This table gives calculated values of the distance to the site's neighbours and change in volume per atom for 8 point defects in crystals that contain oxygen. The calculations used PBE and were carried out in Quantum ESPRESSO 7.5.

| crystal | crystal structure | defect | mean distance to neighbours (Å) | change in volume (%) |
|---|---|---|---|---|
| NiO | R-3m | Sb-doped, cell of 28 atoms | 2.282 | 5.330 |
| Li5TaO5 | C2/m | 20% F | 2.153 | 2.868 |
| ZnCdO2 | P3m1 | Mn-doped, cell of 36 atoms | 2.057 | 0.378 |
| Al3InO6 | R3 | 4.17% N | 1.981 | 0.631 |
| Hf2TiVO8 | Pm | Nb-doped, cell of 24 atoms | 1.947 | -0.156 |
| LuY2ScO6 | P3m1 | Cl-doped, cell of 30 atoms | 2.824 | 11.984 |
| MgZnO2 | R3m | Cl-doped, +3% biaxial strain in the (0001) plane, cell of 28 atoms | 2.442 | 2.969 |
| PbTiO3 | P4mm | 8.33% N, +0.5% biaxial strain in the (001) plane | 1.827 | -1.114 |

Among the crystals in the table, Cl-doped LuY2ScO6 has the largest distance to the site's neighbours, at 2.824 Å, and PbTiO3 with 8.33% N has the smallest distance to the site's neighbours, at 1.827 Å. The distance to the site's neighbours and the change in volume per atom vary largely in the same direction: a larger distance to the site's neighbours usually coincides with a larger change in volume per atom. Mn-doped ZnCdO2 and Al3InO6 with 4.17% N do not follow the tendency. The distance to the site's neighbours is 2.057 Å for Mn-doped ZnCdO2 and 1.981 Å for Al3InO6 with 4.17% N, so larger for Mn-doped ZnCdO2, while the change in volume per atom of Mn-doped ZnCdO2 (0.378 %) is smaller than that of Al3InO6 with 4.17% N (0.631 %).